For 18 crystals of space group R3m that contain sulfur, the table gives the band gap and mean nearest-neighbour distance as calculated with vdW-DF-cx using SIESTA 5.4.2. The mean atomic mass is derived from the formula alone.

| crystal | band gap (eV) | mean nearest-neighbour distance (Å) | mean atomic mass (u) |
|---|---|---|---|
| Mg5SeS4 | 2.85 | 2.49 | 32.9 |
| Zn5SeS4 | 1.75 | 2.34 | 53.4 |
| Be3HgTe2S2 | 0.99 | 2.31 | 68.4 |
| HgPbS2 | 0.89 | 2.64 | 118.0 |
| MgHgS2 | 0.84 | 2.50 | 72.3 |
| LiCrSeS | 0.83 | 2.49 | 42.5 |
| Cd2SeS | 0.75 | 2.55 | 84.0 |
| Tl3AsS3 | 0.67 | 2.63 | 112.0 |
| ZnPbS2 | 0.67 | 2.48 | 84.2 |
| WTeS | 0.55 | 2.54 | 114.5 |
| ZnSnSeS | 0.54 | 2.52 | 73.8 |
| BiSbS3 | 0.25 | 2.77 | 85.4 |
| GePbSeS | 0.24 | 2.83 | 97.7 |
| Hg5SeS4 | 0.00 | 2.55 | 121.0 |
| TaS2 | 0.00 | 2.47 | 81.7 |
| Ge2BiSbS5 | 0.00 | 2.67 | 70.7 |
| ReMoS4 | 0.00 | 2.41 | 68.4 |
| Al2CuS4 | 0.00 | 2.29 | 35.1 |

Sorting the table by mean atomic mass leaves the band gap without a clear pattern.